### Computed bulk modulus, Young's modulus and elastic constant C11 across crystals of two elements

Below are 11 crystals of two elements with their bulk modulus, Young's modulus and elastic constant C11, as calculated in the chgnet package with CHGNet 0.3.0.

```
crystal     structure  bulk modulus (GPa)  Young's modulus (GPa)  C11 (GPa)
NbB2           P6/mmm              288.61                    143        375
CrN         rock salt              162.36                    123        265
GaNi3      Cu3Au type              176.17                     97        200
MoSi2          P6_222              177.39                     83        222
AlPt3      Cu3Au type              200.10                     83        235
InPt3      Cu3Au type              184.25                     57        198
LaS         rock salt               81.17                     52        129
GeSe        rock salt               43.54                     40        119
MgAg3      Cu3Au type               57.37                     38         67
Mg2Si    antifluorite               57.15                     23         72
Rb2S     antifluorite               13.67                     12         24
```

Of all crystals in the table, NbB2 has the highest bulk modulus (288.61 GPa) and Rb2S the lowest bulk modulus (13.67 GPa). There is a rough trend that the elastic constant C11 is higher where the bulk modulus is higher. The trend breaks for InPt3 and CrN. InPt3 has a bulk modulus of 184.25 GPa and CrN one of 162.36 GPa, yet the elastic constant C11 is 198 GPa for InPt3 and 265 GPa for CrN, so lower for InPt3.